**Calculated change in volume per atom, substitution energy and gap between filled and empty levels for copper-doped crystals that contain oxygen**

Using VASP at the r2SCAN level, we computed the change in volume per atom, substitution energy and gap between filled and empty levels of 15 copper-doped crystals that contain oxygen. The table collects these results.

| crystal | crystal structure | defect | change in volume (%) | substitution energy (eV) | gap between filled and empty levels (eV) |
|---|---|---|---|---|---|
| PtO | P4_2/mmc | Cu-doped, cell of 32 atoms | -0.939 | -1.35 | 0.00 |
| MgZnCdO3 | P2_1/m | Cu-doped, cell of 24 atoms | -2.386 | 1.27 | 1.03 |
| ZnCdSiGeO6 | R3 | Cu-doped, cell of 40 atoms | -1.953 | 1.84 | 0.00 |
| ZnO | rock salt | Cu-doped, cell of 32 atoms | 0.100 | 1.98 | 0.83 |
| Mg3ZnO4 | C2/m | Cu-doped, cell of 32 atoms | -0.159 | 2.10 | 0.69 |
| MgZnGeO4 | Imma | Cu-doped, cell of 28 atoms | -0.156 | 2.11 | 0.26 |
| ZnGeO3 | R3c | Cu-doped, cell of 40 atoms | 0.024 | 2.48 | 0.00 |
| Mg3CdO4 | P-4m2 | Cu-doped, cell of 32 atoms | -0.296 | 4.90 | 0.77 |
| MgZnO2 | Pm | Cu-doped, cell of 24 atoms | -0.250 | 5.05 | 0.58 |
| MgZn3O4 | P3m1 | Cu-doped, cell of 32 atoms | -0.085 | 5.10 | 0.42 |
| MgO | rock salt | Cu-doped, cell of 32 atoms | 0.169 | 5.23 | 0.00 |
| Mg2Hf3O8 | P6_3mc | Cu-doped, cell of 26 atoms | -0.424 | 5.38 | 0.35 |
| Al2O3 | R-3c | Cu-doped, cell of 40 atoms | 0.774 | 7.27 | 1.56 |
| SrTiO3 | cubic perovskite | Cu-doped, cell of 35 atoms | -0.194 | 10.21 | 0.00 |
| ZrHfO4 | I4_1/a | Cu-doped, cell of 24 atoms | -1.044 | 11.97 | 0.33 |

The 3 crystals that contain germanium have a mean gap between filled and empty levels of 0.09 eV, the others one of 0.55 eV. For these crystals, the gap between filled and empty levels and the change in volume per atom appear to vary independently of each other.

All defects here are neutral. Their energies refer to atoms exchanged with the pure elements.